Calculated surface energy and maximum atomic spin moment for films that contain iron

For 14 films that contain iron I calculated the surface energy and maximum atomic spin moment with PBE, using Quantum ESPRESSO. The results are in the table.

\begin{tabular}{lrrrr}
\hline
crystal & crystal structure & film & surface energy (J/m²) & max. spin moment of an atom (μB) \\
\hline
YFeAsS(100) & P4/nmm & 4.4 Å & 0.35 & 2.0 \\
AlFe(110) & CsCl type & 6.1 Å & 1.99 & 2.0 \\
CrFeCoSi(110) & F-43m & 4.0 Å & 2.26 & 2.3 \\
FeCo2Se4(001) & C2/m & 16.1 Å & 1.00 & 2.4 \\
FeCo2(0001) & P-3m1 & 12.3 Å & 2.23 & 2.5 \\
Fe3Co2(0001) & R-3m & 4.1 Å & 2.55 & 2.7 \\
Fe2Ru(001) & Fmmm & 12.4 Å & 2.49 & 2.8 \\
FeNi(101) & P4/mmm & 12.3 Å & 2.16 & 2.9 \\
FeNi2(100) & I4/mmm & 6.3 Å & 2.34 & 2.9 \\
Fe2Co(100) & Fmmm & 7.1 Å & 2.54 & 2.9 \\
Fe2CoNi(100) & I-4m2 & 5.3 Å & 2.35 & 2.9 \\
FeCo3(110) & P4/mmm & 3.5 Å & 2.39 & 3.0 \\
LiFeO2(001) & I4\_1/amd & 8.4 Å & 0.47 & 3.4 \\
FePd3(100) & Pmmn & 8.9 Å & 1.44 & 3.4 \\
\hline
\end{tabular}

The surface energy and the maximum atomic spin moment do not appear to be related in any clear way here.